## Band gap and transverse speed of sound of crystals of space group Pa-3

For each of 10 crystals of space group Pa-3, band gap and transverse speed of sound are given. These were obtained with r2SCAN, run in VASP 6.6.1.

```
crystal,band gap (eV),transverse speed of sound (km/s)
SnO2,1.566,3.91
PtAs2,0.348,3.06
PtP2,1.320,3.81
InAs,0.000,2.27
NiTe2,0.000,2.16
AlAs,0.787,3.53
AlSb,0.318,2.85
PdSe2,0.000,1.48
PtTe2,0.000,1.69
PtSb2,0.000,2.57
```

For the series PtP2 1.320 eV, PtAs2 0.348 eV, PtSb2 0.000 eV, one element is replaced by the next heavier member of its group each time. The band gap falls at every step. Where the transverse speed of sound is higher, the band gap is usually larger as well.